For 14 crystals that contain magnesium, minimum direct gaps were computed using PBEsol0 in VASP 6.6.1, and the results are collected below. Before these calculations, all structures had been relaxed using PBEsol. Mean atomic masses come from the formulas, not from the calculations.

```
crystal    structure  mean atomic mass (u)  minimum direct gap (eV)
Mg5Te4S          R3m                    66                      3.3
MgTiO3           R-3                    24                      6.0
LiMgHBr2        P2/m                    38                      5.9
Mg2Hg3O5        Imm2                    73                      1.4
Mg2Hg3Te5       Imm2                   129                      1.6
Mg2TiGeO6         R3                    27                      5.7
MgCuHBr2        P2/m                    50                      4.1
MgSc2SnO6      P-6m2                    33                      3.2
MgGeO3           R-3                    29                      6.6
MgSnO3           R-3                    38                      5.2
Mg2Hg3S5        Imm2                    81                      2.3
Mg2ZnTe3       I-4m2                    83                      3.2
Mg2GeSnO6         R3                    34                      5.1
RbMgHBr2        Pmmm                    54                      6.0
```

- Between Mg2Hg3O5 (1.4 eV) and MgGeO3 (6.6 eV) lies the whole spread of minimum direct gap in this table.
- The minimum direct gap mostly runs against the mean atomic mass here, with some exceptions.
- RbMgHBr2 and MgSc2SnO6 go against this: RbMgHBr2 has the higher mean atomic mass (54 u against 33 u), yet its minimum direct gap is larger, 6.0 eV against 3.2 eV.
- The 3 crystals that contain mercury have a mean minimum direct gap of 1.8 eV. The others average 4.9 eV.

Calculations of this kind do not show whether all of these crystals can be made. Some exist only on paper.